Crystals of space group R3 that contain nitrogen: calculated volume per atom, Young's modulus and bulk modulus

For each of 10 crystals of space group R3 that contain nitrogen, the volume per atom, Young's modulus and bulk modulus were calculated using PET-OMAD-S as implemented in UPET, and the results are collected in the following table.

| crystal | volume per atom (Å³) | Young's modulus (GPa) | bulk modulus (GPa) |
|---|---|---|---|
| Y2Sc3GaN6 | 14.048 | 155.71 | 147 |
| Zn2Ge2N3Cl3 | 14.420 | 91.46 | 102 |
| Zr6CN3 | 14.271 | 271.25 | 176 |
| Zr6PC2N | 15.934 | 219.58 | 156 |
| Si3Ge3N8 | 10.436 | 296.11 | 223 |
| Al2Ga3InN6 | 11.673 | 240.95 | 175 |
| Si3Sn3N8 | 12.162 | 185.44 | 173 |
| Mg2Ge2N3Cl3 | 15.069 | 85.83 | 78 |
| Sc3Al2GaN6 | 12.420 | 169.26 | 159 |
| SrHfC3N6 | 15.929 | 48.83 | 36 |

In most cases, a crystal whose bulk modulus is higher has a volume per atom that is smaller. A comparison of Zr6CN3 and Si3Sn3N8 runs against this tendency. Zr6CN3 has the higher bulk modulus of the two (176 GPa against 173 GPa), while its volume per atom (14.271 Å³) is larger than that of Si3Sn3N8 (12.162 Å³). Zr6PC2N and Zn2Ge2N3Cl3 also run counter to the trend: although the bulk modulus of Zr6PC2N is higher (156 GPa compared with 102 GPa), its volume per atom, at 15.934 Å³, is larger than that of Zn2Ge2N3Cl3, at 14.420 Å³. Of the crystals listed, 3 contain carbon. Their volume per atom averages 15.378 Å³, whereas the remaining crystals average 12.890 Å³.